## Crystals that contain oxygen: mean nearest-neighbour distance, net spin moment per atom and formation energy

The following table gathers 7 crystals that contain oxygen, together with their mean nearest-neighbour distance, net spin moment per atom and formation energy as calculated at the PBEsol level in the unnamed plane-wave code. Unlike the other columns, the mean atomic mass was not calculated but simply follows from the formula of each crystal.

\begin{tabular}{lrrrr}
\hline
crystal & mean atomic mass (u) & mean nearest-neighbour distance (Å) & net moment per atom (μB) & formation energy (eV/atom) \\
\hline
GdScCuO4 (Cmcm) & 47.11 & 2.026 & 1.00 & -2.655 \\
ScCrFeCoO6 (R3) & 30.77 & 1.938 & 0.80 & -1.914 \\
TiCoO3 (R-3) & 30.96 & 1.902 & 0.60 & -2.136 \\
Ti5VO10 (Amm2) & 28.14 & 1.915 & 0.29 & -2.925 \\
ZnCdNi4O8 (I-4) & 38.61 & 1.896 & 0.28 & -0.948 \\
VPb2SbO6 (P4/mmm) & 68.31 & 2.126 & 0.16 & -1.536 \\
ZnCd2CuO4 (P3m1) & 52.22 & 2.034 & 0.07 & -0.903 \\
\hline
\end{tabular}

There is a general tendency in the table for the formation energy to decrease as the net spin moment per atom increases. You can see an exception in ScCrFeCoO6 and Ti5VO10: ScCrFeCoO6 has the larger net spin moment per atom of the two, 0.80 μB compared with 0.29 μB, and still its formation energy (-1.914 eV/atom) is higher than that of Ti5VO10 (-2.925 eV/atom).